## Minimum optical phonon frequency, effective electron mass, lattice thermal conductivity at 300 K and effective hole mass of crystals that contain cadmium

The table below gives minimum optical phonon frequency, effective electron mass, lattice thermal conductivity at 300 K and effective hole mass for 17 crystals that contain cadmium, all calculated with r2SCAN using the unnamed plane-wave code.

| crystal | min. optical phonon at Γ (cm⁻¹) | electron mass (mₑ) | lattice thermal conductivity at 300 K (W/(m K)) | hole mass (mₑ) |
|---|---|---|---|---|
| CdSnAsP (I2_12_12_1) | 51 | 0.033 | 12 | 0.08 |
| ZnCdHgTe3 (Imm2) | 24 | 0.057 | 1 | 0.14 |
| CdAg2SiTe4 (I-42m) | 28 | 0.089 | 1 | 0.21 |
| Cd5Te2Se2S (R3m) | 21 | 0.093 | 4 | 0.23 |
| ZnCd5Te4Se2 (P3m1) | 20 | 0.099 | 4 | 0.28 |
| Zn3CdTe2Se2 (P3m1) | 28 | 0.110 | 5 | 0.30 |
| Zn2Cd2Te3Se (P3m1) | 24 | 0.110 | 2 | 0.26 |
| MgZnCd2Te4 (Amm2) | 31 | 0.120 | 5 | 0.28 |
| BeCd5Te4Se2 (P3m1) | 20 | 0.120 | 3 | 0.31 |
| MgZnCd2Se4 (Amm2) | 37 | 0.131 | 6 | 0.32 |
| Mg2ZnCdTe4 (P3m1) | 26 | 0.149 | 5 | 0.38 |
| Zn3Cd2SeS4 (I-4m2) | 35 | 0.165 | 6 | 0.40 |
| Zn3CdSeS3 (R3m) | 66 | 0.169 | 11 | 0.41 |
| Mg2ZnCdS4 (P3m1) | 41 | 0.224 | 10 | 0.64 |
| Mg2CdSeS2 (Cmc2_1) | 53 | 0.243 | 7 | 0.69 |
| MgCdO2 (I-42d) | 102 | 0.273 | 13 | 1.02 |
| Al4CdAs4Se (R3m) | 37 | 0.342 | 16 | 0.30 |

Where the minimum optical phonon frequency is higher, the lattice thermal conductivity at 300 K is usually higher too. One case against the trend: for CdAg2SiTe4 the minimum optical phonon frequency is 28 cm⁻¹ and the lattice thermal conductivity at 300 K is 1 W/(m K), for Cd5Te2Se2S the minimum optical phonon frequency is 21 cm⁻¹ and the lattice thermal conductivity at 300 K is 4 W/(m K). The higher minimum optical phonon frequency here comes with the lower lattice thermal conductivity at 300 K. For the crystals that contain tellurium, 9 in all, the minimum optical phonon frequency averages 25 cm⁻¹. For the remaining ones it averages 53 cm⁻¹.